This table covers 11 crystals of space group I4_1/amd. It gives their density and c-axis phonon-limited resistivity at 300 K, calculated with PBEsol. The program was the unnamed code.

```
crystal  density (g/cm³)  c-axis phonon-limited resistivity at 300 K (μΩ cm)
NbB2                6.98                                                   9
LaSi2               5.13                                                  20
CaSi2               2.67                                                  43
ZrHfC2              9.78                                                  15
Sc2O                3.88                                                  46
TiTaC2             10.05                                                  18
TiAl                3.89                                                  23
Sn                  7.34                                                  14
TiNbC2              6.53                                                  26
AgPt               16.01                                                  12
SrSi2               3.61                                                  48
```

In most cases a higher density goes with a lower c-axis phonon-limited resistivity at 300 K. This is a tendency, not a law. An exception: TiTaC2 has a higher density than NbB2 (10.05 g/cm³ against 6.98 g/cm³). Its c-axis phonon-limited resistivity at 300 K is higher all the same (18 μΩ cm against 9 μΩ cm).